We run tblite with GFN1-xTB on 8 germanium vacancies in crystals that contain tin and report their calculated maximum shift of a host atom and outward shift of the neighbours in the table.

```
crystal     crystal structure                                                defect  max. shift of a host atom (Å)  mean outward shift of neighbours (Å)
Si6Ge7Sn                  R3m            Ge vacancy (site 7 of 7), cell of 41 atoms                           2.07                                 −0.63
Si2GeSn                  Pmm2                          Ge vacancy, cell of 31 atoms                           0.59                                 −0.10
Si4Ge5Sn2C                 Cm            Ge vacancy (site 2 of 5), cell of 23 atoms                           1.61                                 −0.49
Si6Ge9Sn                 P3m1            Ge vacancy (site 8 of 9), cell of 47 atoms                           0.47                                 −0.11
Si2Ge3Sn                 P3m1  Ge vacancy (next to 1 Si and 3 Sn), cell of 23 atoms                           0.58                                 −0.37
Ge3Sn                      Cm            Ge vacancy (site 8 of 9), cell of 23 atoms                           0.44                                 −0.06
Si4Ge3Sn                 P3m1            Ge vacancy (site 2 of 3), cell of 31 atoms                           0.20                                 −0.14
SiGe3Sn4                   Pm            Ge vacancy (site 3 of 3), cell of 31 atoms                           0.74                                 −0.71
```

The table places the Ge vacancy in Si6Ge7Sn at the top in maximum shift of a host atom, with 2.07 Å, and the Ge vacancy in Si4Ge3Sn at the bottom, with 0.20 Å. Where the maximum shift of a host atom is larger, the outward shift of the neighbours is usually smaller. One exception involves the Ge vacancy in Si2GeSn and the Ge vacancy in Si4Ge3Sn. The maximum shift of a host atom of the Ge vacancy in Si2GeSn is larger (0.59 Å against 0.20 Å), but its outward shift of the neighbours is larger (−0.10 Å against −0.14 Å).